For 10 point defects in crystals that contain tin, we calculated the distance to the site's neighbours, change in volume per atom and gap between filled and empty levels with HSE06, using VASP 6.6.1. The results are collected in the table below.

| crystal | crystal structure | defect | mean distance to neighbours (Å) | change in volume (%) | gap between filled and empty levels (eV) |
|---|---|---|---|---|---|
| SnO2 | rutile | 25% Pd | 1.9996 | -3.4 | 1.824 |
| SiSn6O8 | F-43m | 16.7% Ge | 1.8670 | -2.2 | 2.377 |
| SnS | Pnma | Na-doped, cell of 32 atoms | 2.7998 | -2.1 | 0.000 |
| ZnSnSb2 | I-42d | Ge-doped, cell of 40 atoms | 2.6746 | -1.0 | 0.568 |
| SnS2 | Fd-3m | 12.5% Au | 2.4985 | -0.9 | 0.000 |
| SiSn | P-3m1 | 6.25% P | 2.6261 | 0.2 | 0.000 |
| ZnCdSn2As4 | I-4 | Al-doped, cell of 40 atoms | 2.4918 | 0.9 | 0.000 |
| Si2SnN4 | Cc | C-doped, cell of 28 atoms | 1.8424 | 1.1 | 2.352 |
| ZnSnP2 | I-42d | 25% Te | 2.8472 | 4.3 | 0.822 |
| SrSnO3 | Imma | 16.7% S | 2.4760 | 12.2 | 2.231 |

The distance to the site's neighbours barely separates SnS2 with 12.5% Au and SrSnO3 with 16.7% S, at 2.4985 Å and 2.4760 Å. The gap between filled and empty levels does: 0.000 eV against 2.231 eV. As a rule, the gap between filled and empty levels tends to be smaller where the distance to the site's neighbours is larger. Compare ZnSnP2 with 25% Te and SnS2 with 12.5% Au: ZnSnP2 with 25% Te has a larger distance to the site's neighbours, 2.8472 Å against 2.4985 Å, and still its gap between filled and empty levels of 0.822 eV is larger than the 0.000 eV of SnS2 with 12.5% Au. The mean gap between filled and empty levels is 2.144 eV among the 3 crystals that contain oxygen and 0.535 eV among all others.